Calculated minimum direct gaps of crystals of space group Pm

We calculated the minimum direct gaps of 13 crystals of space group Pm. The method was HSE06@PBE, and the program was GPAW 26.7.0. Before these calculations, all structures had been relaxed with r2SCAN+rVV10. The mean atomic mass needs no calculation. The formula fixes it.

| crystal | minimum direct gap (eV) | mean atomic mass (u) |
|---|---|---|
| Ge2SeS | 1.568 | 64.07 |
| Ge3PbS4 | 1.838 | 69.17 |
| Mo4TeSe3S4 | 1.592 | 73.05 |
| GeSnSeS | 1.386 | 75.59 |
| Ge4TeSe3 | 1.204 | 81.88 |
| Ge3SnTeSe3 | 1.038 | 87.64 |
| PtSnSe2S2 | 1.676 | 89.31 |
| Ge3PbSe4 | 1.396 | 92.62 |
| GeSn3Se4 | 1.408 | 93.08 |
| GeSb2Te3Se | 0.594 | 111.13 |
| Ge3PbTe4 | 0.905 | 116.94 |
| Ge2BiSb3Te8 | 0.452 | 124.31 |
| Pb4Bi4Te5Se5 | 1.025 | 149.87 |

Of all crystals here, Ge3PbS4 has the largest minimum direct gap. Its value is 1.838 eV. The smallest minimum direct gap belongs to Ge2BiSb3Te8, with 0.452 eV. In most cases, a crystal with a larger minimum direct gap has a lower mean atomic mass. This is a tendency, not a law. Among the departures from this tendency is PtSnSe2S2. Its minimum direct gap of 1.676 eV exceeds the 1.386 eV of GeSnSeS, whereas its mean atomic mass (89.31 u) is higher than the 75.59 u found for GeSnSeS. Ge3SnTeSe3 and Pb4Bi4Te5Se5 are close in minimum direct gap, with 1.038 eV and 1.025 eV. In mean atomic mass they are far apart, at 87.64 u and 149.87 u.